# Minimum optical phonon frequency, maximum zone-centre phonon frequency without LO shift, density and mean nearest-neighbour distance of selected crystals that contain chromium

Below are 8 crystals that contain chromium with their minimum optical phonon frequency, maximum zone-centre phonon frequency without LO shift, density and mean nearest-neighbour distance. The values come from PBEsol calculations in Quantum ESPRESSO 7.5.

| crystal | structure | min. optical phonon at Γ (cm⁻¹) | max. phonon at Γ, no LO shift (cm⁻¹) | density (g/cm³) | mean nearest-neighbour distance (Å) |
|---|---|---|---|---|---|
| CrPtTe2 | P-3m1 | 50.3 | 207.77 | 9.88 | 2.7642 |
| CrPdSb2 | P-3m1 | 123.8 | 242.56 | 8.36 | 2.7275 |
| Cr2CdS4 | spinel | 95.7 | 380.61 | 4.37 | 2.4010 |
| Cr3Si | Fm-3m | 187.9 | 388.73 | 6.80 | 2.4437 |
| CrCuS2 | R3m | 90.6 | 405.91 | 4.76 | 2.2573 |
| ZrCrN2 | P4/mmm | 158.7 | 567.87 | 6.75 | 2.1771 |
| SrCrO4 | I4_1/amd | 58.1 | 924.57 | 3.70 | 1.7928 |
| K3NaCr2O8 | P-3m1 | 21.3 | 980.51 | 2.83 | 1.9119 |

The density and the mean nearest-neighbour distance tend to rise together. The tendency does not hold for ZrCrN2 and Cr2CdS4. Although ZrCrN2 has the higher density of the two (6.75 g/cm³, 4.37 g/cm³), its mean nearest-neighbour distance of 2.1771 Å is smaller than the 2.4010 Å of Cr2CdS4. The extremes of density are CrPtTe2 with 9.88 g/cm³ and K3NaCr2O8 with 2.83 g/cm³.